For 7 titanium vacancies in crystals that contain silicon, we calculated the maximum shift of a host atom, defect formation energy and outward shift of the neighbours with PET-OMat-S, using UPET 0.3.1. The results are collected in the table that follows.

```json
[
  {"crystal": "HfTi2Si3C6", "crystal structure": "P31m", "defect": "Ti vacancy, cell of 35 atoms", "max. shift of a host atom (Å)": 0.343, "defect formation energy (eV)": 7.15, "mean outward shift of neighbours (Å)": -0.02},
  {"crystal": "ZrTiSi2", "crystal structure": "Pmn2_1", "defect": "Ti vacancy, cell of 31 atoms", "max. shift of a host atom (Å)": 0.112, "defect formation energy (eV)": 3.02, "mean outward shift of neighbours (Å)": -0.07},
  {"crystal": "TiReSi", "crystal structure": "P-62m", "defect": "Ti vacancy, cell of 26 atoms", "max. shift of a host atom (Å)": 0.180, "defect formation energy (eV)": 3.93, "mean outward shift of neighbours (Å)": -0.05},
  {"crystal": "TiTaSi4", "crystal structure": "P2_1/m", "defect": "Ti vacancy, cell of 23 atoms", "max. shift of a host atom (Å)": 0.145, "defect formation energy (eV)": 2.43, "mean outward shift of neighbours (Å)": -0.09},
  {"crystal": "ZrTi3Si3Ge", "crystal structure": "Pm", "defect": "Ti vacancy (site 1 of 3), cell of 31 atoms", "max. shift of a host atom (Å)": 0.132, "defect formation energy (eV)": 2.84, "mean outward shift of neighbours (Å)": -0.06},
  {"crystal": "ZrTi3Si8", "crystal structure": "C222", "defect": "Ti vacancy (site 1 of 2), cell of 23 atoms", "max. shift of a host atom (Å)": 0.136, "defect formation energy (eV)": 3.87, "mean outward shift of neighbours (Å)": -0.03},
  {"crystal": "TiNiSi2", "crystal structure": "Pmmn", "defect": "Ti vacancy, cell of 31 atoms", "max. shift of a host atom (Å)": 0.198, "defect formation energy (eV)": 1.48, "mean outward shift of neighbours (Å)": -0.07}
]
```

- Crystals with a larger outward shift of the neighbours tend to have a higher defect formation energy as well.
- One exception is the Ti vacancy in ZrTi3Si3Ge. Its outward shift of the neighbours of -0.06 Å is larger than the -0.07 Å of the Ti vacancy in ZrTiSi2, but its defect formation energy, at 2.84 eV, is lower than that of the Ti vacancy in ZrTiSi2, at 3.02 eV.
- Of all the crystals in the table, the Ti vacancy in HfTi2Si3C6 has the largest outward shift of the neighbours, at -0.02 Å, and the Ti vacancy in TiTaSi4 has the smallest, at -0.09 Å.